A table of 12 crystals of space group R3m is given below, with the maximum zone-centre phonon frequency without LO shift and shear modulus of each. These quantities were computed with PET-MAD-S 1.6, and UPET 0.3.1 was used for the calculations.

```
crystal,"max. phonon at Γ, no LO shift (cm⁻¹)",shear modulus (GPa)
PdPtTe2,191,19.6
AlGaSbP,380,33.4
Cd2AsCl,226,11.4
Ta2NbWC4,642,143.8
ZnRuP2,428,6.6
Cd5TeS4,294,15.3
HfNbSiC,614,81.4
In7Sb6As,210,21.4
TiWGeC,646,78.4
TiWC,674,71.9
Y4GaN5,684,34.9
Al3Ga4InSb8,319,26.1
```

In general, the shear modulus tends to be higher where the maximum zone-centre phonon frequency without LO shift is higher. This is a tendency, not a strict rule. An exception to this tendency is formed by ZnRuP2 and In7Sb6As. The maximum zone-centre phonon frequency without LO shift of ZnRuP2 is higher (428 cm⁻¹ against 210 cm⁻¹), yet its shear modulus (6.6 GPa) is lower than that of In7Sb6As (21.4 GPa). The shear modulus ranges from 6.6 GPa for ZnRuP2 to 143.8 GPa for Ta2NbWC4.